The values in this table were calculated, not taken from elsewhere: band gaps for 10 crystals of space group P3_121, from PBE runs in Quantum ESPRESSO 7.5. The geometries came from an earlier relaxation with PBEsol. The mean atomic mass was not a result of the calculations but followed from the formula.

```
crystal  band gap (eV)  mean atomic mass (u)
GeSe2              1.0                    77
CO2                6.3                    15
InPO4              3.2                    35
SnO2               1.9                    50
SiSe2              1.5                    62
GaAsO4             3.3                    35
AlPO4              5.7                    20
BeF2               8.5                    16
InAsO4             2.5                    42
GeO2               3.5                    35
```

Crystals with a larger band gap mostly had a lower mean atomic mass. BeF2 and CO2 did not fit this. The band gap of BeF2 was larger (8.5 eV against 6.3 eV), but its mean atomic mass was higher, 16 u against 15 u. In terms of band gap, BeF2 was at the top with 8.5 eV and GeSe2 at the bottom with 1.0 eV.